The table lists the minimum direct gaps of 14 crystals that contain lead, calculated with optB86b-vdW in VASP. Structure relaxation was done separately, with PBEsol, before these runs. The mean atomic mass was obtained from the formula and is not an output of the runs.

```
crystal,structure,minimum direct gap (eV),mean atomic mass (u)
CaZr2PbO6,P4/mmm,3.42,53
CaSn2PbO6,P4/mmm,1.64,58
Pb2SeSO6,Pm,3.04,62
ScNbPb2O6,P4/mmm,1.39,65
CaHf2PbO6,P4/mmm,3.52,70
ScTaPb2O6,P4/mmm,2.05,74
HfTiPb2O6,Amm2,2.27,74
GePbSeS3,P1,0.68,76
Hg3Pb2S5,I-4m2,0.58,118
PbS,rock salt,0.29,120
Pb4Se3S,Pmmm,0.19,137
Hg3Pb2Se5,I-4m2,0.37,141
Pb5TeSe4,C2/m,0.34,148
Pb2TeSe,R-3m,0.47,155
```

Of all entries, CaHf2PbO6 has the largest minimum direct gap (3.52 eV) and Pb4Se3S the smallest minimum direct gap (0.19 eV). Compared pair by pair, the crystal whose mean atomic mass is higher usually has the smaller minimum direct gap. CaHf2PbO6 and CaSn2PbO6 go against this tendency. CaHf2PbO6 has the higher mean atomic mass (70 u against 58 u), yet its minimum direct gap is larger: 3.52 eV against 1.64 eV. The mean minimum direct gap is 2.48 eV among the 7 crystals that contain oxygen and 0.42 eV among the rest.

Calculations of this kind do not show whether all of these crystals can be made. Some of them exist only on paper.